We run SevenNet-0 calculations in SevenNet on 8 crystals of space group P3m1 and collect their maximum zone-centre phonon frequency without LO shift and mean nearest-neighbour distance in the table below.

```
crystal    max. phonon at Γ, no LO shift (cm⁻¹)  mean nearest-neighbour distance (Å)
Pb6TeSe5                                 130.92                               3.0207
CoNiPd                                   270.59                               2.5077
Ni3Si5P                                  369.82                               2.3149
AlGa2AsP2                                392.48                               2.3882
In2PN                                    407.90                               2.2876
ZrHfTiO6                                 615.36                               2.1237
TiSi3C4                                  835.08                               1.9079
Hf2SiPbO8                               1024.15                               1.8210
```

The mean nearest-neighbour distance runs from 1.8210 Å for Hf2SiPbO8 up to 3.0207 Å for Pb6TeSe5. Mean nearest-neighbour distance and maximum zone-centre phonon frequency without LO shift tend to pull in opposite directions here: a larger mean nearest-neighbour distance usually comes with a lower maximum zone-centre phonon frequency without LO shift. Not every pair follows it. AlGa2AsP2 has a mean nearest-neighbour distance of 2.3882 Å and Ni3Si5P one of 2.3149 Å, but the maximum zone-centre phonon frequency without LO shift of AlGa2AsP2 is 392.48 cm⁻¹, which is higher than the 369.82 cm⁻¹ of Ni3Si5P.